**Formation energy, density and volume per atom of crystals that contain sodium**

Listed below are formation energy, density and volume per atom of 13 crystals that contain sodium. All values were calculated with r2SCAN using GPAW 26.7.0.

```
crystal     structure  formation energy (eV/atom)  density (g/cm³)  volume per atom (Å³)
Na4SeS         P4/mmm                     -1.2681              2.3                24.529
Cs2NaBiCl6      Fm-3m                     -1.8744              3.7                32.100
Na4Mg4Sb3P         Cm                     -0.5020              2.7                30.303
NaLaZr2O6      P4/mmm                     -3.4416              5.3                13.851
NaHgF2           R-3m                     -1.9223              6.8                15.990
NaCu4Se3       P4/mmm                     -0.3826              5.8                18.396
NaBe2Ge2       P4/nmm                      0.0383              4.0                15.434
NaGa2AgSe4        I-4                     -0.7658              4.7                25.816
Na3BS3           C2/c                     -1.1460              2.0                20.478
Na2TaNbO6          R3                     -2.8230              5.8                11.901
Na6ZnSn2         C2/m                     -0.2237              2.9                27.980
NaLi2Sb       Heusler                     -0.6938              3.3                19.811
NaCu4SeS3        P3m1                     -0.4728              4.8                17.494
```

Density and volume per atom tend to move in opposite directions in this table. The tendency fails for Cs2NaBiCl6 and Na3BS3: density 3.7 g/cm³ against 2.0 g/cm³, volume per atom 32.100 Å³ against 20.478 Å³. The crystal with the higher density, Cs2NaBiCl6, has the larger volume per atom. Heavier atoms explain why Cs2NaBiCl6 is denser than Na3BS3 even with a larger volume per atom. Its mean atomic mass is 71.05 u, against 25.14 u for Na3BS3. Mean density: 3.0 g/cm³ for the 3 crystals that contain sulfur, 4.5 g/cm³ for the others. The density is highest for NaHgF2 and lowest for Na3BS3.